## Crystals that contain nitrogen and their band gap, formation energy and mean nearest-neighbour distance

For 6 crystals that contain nitrogen we ran PBEsol+D3(BJ) calculations in GPAW. The table shows the resulting band gap, formation energy and mean nearest-neighbour distance.

```
crystal              band gap (eV)  formation energy (eV/atom)  mean nearest-neighbour distance (Å)
AlGa2B3P3N3 (P-62m)           0.00                       −0.14                                1.832
CdSiN2 (R3m)                  0.00                       −0.26                                1.824
ZnSiN2 (R3m)                  0.78                       −0.64                                1.774
Al4P3N (Amm2)                 0.00                       −0.55                                2.133
ZnGeN2 (R3m)                  0.00                       −0.17                                1.871
ZnSnN2 (R3m)                  0.00                       −0.02                                2.022
```

If you compare pairs of crystals, the one with the larger mean nearest-neighbour distance mostly has the smaller band gap. The mean nearest-neighbour distance ranges from 1.774 Å for ZnSiN2 up to 2.133 Å for Al4P3N. Here is a clean group trend in mean nearest-neighbour distance, increasing at every step: ZnSiN2 1.774 Å, ZnGeN2 1.871 Å, ZnSnN2 2.022 Å.